Calculations with r2SCAN+D4 in the unnamed code were carried out for 10 crystals of two elements. The resulting mean nearest-neighbour distance, density and density of states near the Fermi level are summarized in the table.

| crystal | structure | mean nearest-neighbour distance (Å) | density (g/cm³) | DOS within 0.2 eV of the Fermi level (states/eV per atom) |
|---|---|---|---|---|
| LaHg | CsCl type | 3.366 | 9.6 | 1.4 |
| KN3 | I4/mcm | 1.717 | 1.2 | 1.8 |
| Th2Ga | I4/mcm | 3.092 | 10.8 | 0.9 |
| In2Au | antifluorite | 2.832 | 10.1 | 0.3 |
| Al3Cu2 | P-3m1 | 2.448 | 4.8 | 0.2 |
| LaN2 | I4/mmm | 1.692 | 6.4 | 0.6 |
| ThB6 | Pm-3m | 1.817 | 7.2 | 0.2 |
| LaH2 | fluorite | 2.440 | 5.2 | 0.3 |
| LaO2 | I4/mmm | 2.140 | 7.0 | 0.4 |
| KP3 | I4/mcm | 2.483 | 1.2 | 2.6 |

No clear relation between density and density of states near the Fermi level is apparent in this table.